## A table of calculated minimum direct gaps for crystals that contain titanium

Calculations with HSEsol in the unnamed plane-wave code gave the minimum direct gaps for 9 crystals that contain titanium, which are tabulated below. All calculations used structures previously relaxed with rVV10. The mean atomic mass was not a result of the calculations but followed from the chemical formula.

| crystal | structure | minimum direct gap (eV) | mean atomic mass (u) |
|---|---|---|---|
| TiPtSe2S2 | P2/m | 1.0 | 77.50 |
| Sr2TiSnO6 | P4/mmm | 3.7 | 43.78 |
| Zr3TiSe3S5 | P3m1 | 1.0 | 59.90 |
| Ba2TiSnO6 | P4/mmm | 3.3 | 53.72 |
| TiSn3Se3S5 | P3m1 | 1.1 | 66.77 |
| Hf3TiSe3S5 | P3m1 | 1.0 | 81.71 |
| TiSnPb2O6 | P4mm | 3.4 | 67.70 |
| TiSnSe2S2 | P3m1 | 1.0 | 64.77 |
| Ca2TiSnO6 | P4mm | 4.1 | 34.27 |

- Crystals with a higher mean atomic mass mostly showed a smaller minimum direct gap.
- Against this tendency, the mean atomic mass of TiSnPb2O6 (67.70 u) exceeded that of Zr3TiSe3S5 (59.90 u), while the minimum direct gap of TiSnPb2O6, at 3.4 eV, was larger than that of Zr3TiSe3S5, at 1.0 eV.
- Despite a similar mean atomic mass, 66.77 u for TiSn3Se3S5 and 67.70 u for TiSnPb2O6, their minimum direct gap differed markedly, at 1.1 eV and 3.4 eV.